Below are the substitution energy, maximum gap near the Fermi level and distance to the site's neighbours of 12 lead-doped crystals. Each value was computed with PBEsol in VASP.

| crystal | crystal structure | defect | substitution energy (eV) | max. gap near the Fermi level (eV) | mean distance to neighbours (Å) |
|---|---|---|---|---|---|
| NaF | rock salt | Pb-doped, cell of 32 atoms | 4.881 | 4.86 | 2.53 |
| Sc2Si2O7 | C2/m | Pb-doped, cell of 33 atoms | 7.284 | 3.14 | 2.37 |
| NaScO2 | R-3m | Pb-doped, +4.5% biaxial strain in the (0001) plane, cell of 28 atoms | 3.949 | 3.07 | 2.59 |
| Li2TaNbO6 | R3 | Pb-doped, cell of 40 atoms | 4.277 | 2.07 | 2.50 |
| YNbO4 | P2/c | Pb-doped, cell of 24 atoms | 7.898 | 2.00 | 2.42 |
| ScZnGaO4 | R3m | Pb-doped, cell of 28 atoms | 7.316 | 0.85 | 2.32 |
| ScInN2 | R-3m | Pb-doped, −2% biaxial strain in the (0001) plane, cell of 28 atoms | 2.719 | 0.77 | 2.38 |
| BiSbTe3 | – | Pb-doped, sheet, cell of 20 atoms | 0.357 | 0.75 | 3.17 |
| AlGaSbAs | R3m | Pb-doped, cell of 28 atoms | 1.305 | 0.35 | 2.84 |
| Al2InP3 | P3m1 | Pb-doped, −2.4% biaxial strain in the (0001) plane, cell of 24 atoms | 1.626 | 0.32 | 2.62 |
| AlInAs2 | P-4m2 | Pb-doped, cell of 32 atoms | 1.348 | 0.29 | 2.76 |
| TiMnNi2O6 | R3 | Pb-doped, cell of 40 atoms | 1.526 | 0.23 | 2.32 |

The maximum gap near the Fermi level is largest for Pb-doped NaF (4.86 eV) and smallest for Pb-doped TiMnNi2O6 (0.23 eV). Sorted by substitution energy, the crystals fall roughly into the same order by maximum gap near the Fermi level. A higher substitution energy usually comes with a larger maximum gap near the Fermi level. Compare Pb-doped YNbO4 (substitution energy 7.898 eV, maximum gap near the Fermi level 2.00 eV) with Pb-doped NaF (substitution energy 4.881 eV, maximum gap near the Fermi level 4.86 eV). The substitution energy is higher for Pb-doped YNbO4, but the maximum gap near the Fermi level is smaller, contrary to the tendency. Likewise, Pb-doped ScZnGaO4 has a higher substitution energy than Pb-doped NaScO2 (7.316 eV versus 3.949 eV), while the maximum gap near the Fermi level of Pb-doped ScZnGaO4 is smaller (0.85 eV versus 3.07 eV). The mean maximum gap near the Fermi level is 0.32 eV for the 3 crystals that contain aluminium and 1.97 eV for all others. Similar substitution energies do not imply similar maximum gaps near the Fermi level. Pb-doped Sc2Si2O7 has a substitution energy of 7.284 eV and Pb-doped ScZnGaO4 one of 7.316 eV, yet their maximum gaps near the Fermi level are 3.14 eV and 0.85 eV.